# Computed values for crystals that contain selenium: band gaps

Calculations with PW91, performed in Elk 10.4.9, provide the band gaps of 8 crystals that contain selenium, which are shown in the table. The crystal structures were relaxed beforehand with a different method, PBEsol. While the other quantities were calculated, the mean atomic mass is obtained simply from the formula.

```
crystal,band gap (eV),mean atomic mass (u)
HgSe (wurtzite),0.000,139.78
Bi2SeO2 (I4/mmm),0.519,105.79
ZrHfSe4 (P-4m2),0.258,97.60
MgSe (wurtzite),2.648,51.64
BaSe (rock salt),1.949,108.15
BeSe (zinc blende),2.645,43.99
ZnSe (wurtzite),1.368,72.18
CdSe (wurtzite),0.608,95.69
```

In this set, MgSe stands at the top in band gap, with 2.648 eV, and HgSe at the bottom, with 0.000 eV. Crystals with a larger band gap tend to have a lower mean atomic mass, although the relation is not strict.

Not every pair follows this rule. With 1.949 eV against 0.258 eV, BaSe has a larger band gap than ZrHfSe4, but its mean atomic mass is higher: 108.15 u compared with 97.60 u. A clear trend appears in the series ZnSe 1.368 eV, CdSe 0.608 eV, HgSe 0.000 eV. Here a single element moves down its group, and the band gap becomes smaller each time.